Maximum zone-centre phonon frequency without LO shift and Poisson's ratio across crystals of space group R-3m

The numbers in this table are calculated, not measured: maximum zone-centre phonon frequency without LO shift and Poisson's ratio for 9 crystals of space group R-3m, from PBE runs in VASP.

| crystal | max. phonon at Γ, no LO shift (cm⁻¹) | Poisson's ratio |
|---|---|---|
| CsNaF2 | 254 | 0.3187 |
| BaPbF4 | 284 | 0.3334 |
| CaPbF4 | 309 | 0.3371 |
| LiAsO2 | 457 | 0.2975 |
| ZrGeN2 | 527 | 0.2448 |
| Li2TaCo3O8 | 690 | 0.2979 |
| AlCuO2 | 731 | 0.2968 |
| RbKH2 | 736 | 0.2055 |
| B6Sb | 967 | 0.1711 |

Of all crystals in the table, CaPbF4 has the highest Poisson's ratio (0.3371) and B6Sb the lowest Poisson's ratio (0.1711). Poisson's ratio and maximum zone-centre phonon frequency without LO shift tend to move in opposite directions here: where the Poisson's ratio is higher, the maximum zone-centre phonon frequency without LO shift is mostly lower. Not every pair follows it. For CaPbF4 the Poisson's ratio is 0.3371 and for CsNaF2 it is 0.3187, but the maximum zone-centre phonon frequency without LO shift of CaPbF4 (309 cm⁻¹) is higher than that of CsNaF2 (254 cm⁻¹).